# Crystals of space group P3m1, calculated density of states near the Fermi level, lattice parameter a and band gap

For 10 crystals of space group P3m1, VASP calculations at the revPBE level give the density of states near the Fermi level, lattice parameter a and band gap shown below. The mean atomic mass is derived from the formula alone. As a rule, band gaps calculated with revPBE fall below measured values.

\begin{tabular}{lrrrr}
\hline
crystal & DOS within 0.2 eV of the Fermi level (states/eV per atom) & a (Å) & mean atomic mass (u) & band gap (eV) \\
\hline
Ge2Sn3Pb & 0.203 & 4.5853 & 118.1 & 0.00 \\
SiGe2Sn3 & 0.144 & 4.3880 & 88.2 & 0.00 \\
InBP2 & 0.085 & 3.6806 & 46.9 & 0.00 \\
Ge2Sn3C & 0.315 & 3.5916 & 85.6 & 0.00 \\
Ni2BrN & 1.033 & 3.3239 & 52.8 & 0.00 \\
HfMoC & 0.643 & 3.1462 & 95.5 & 0.00 \\
HfAl2W3C2 & 0.400 & 3.0909 & 101.0 & 0.00 \\
WMoC & 0.502 & 3.0718 & 97.3 & 0.00 \\
TiAl2W3C2 & 0.431 & 3.0252 & 84.7 & 0.00 \\
VFeC & 0.917 & 2.9067 & 39.6 & 0.00 \\
\hline
\end{tabular}

As density of states near the Fermi level rises, lattice parameter a mostly falls. Ni2BrN and TiAl2W3C2 break the pattern. The density of states near the Fermi level of Ni2BrN is higher (1.033 states/eV per atom against 0.431 states/eV per atom), but its lattice parameter a is larger (3.3239 Å against 3.0252 Å).

The 3 crystals that contain germanium have a mean lattice parameter a of 4.1883 Å. The others average 3.1779 Å. The lattice parameter a is largest for Ge2Sn3Pb, at 4.5853 Å, and smallest for VFeC, at 2.9067 Å.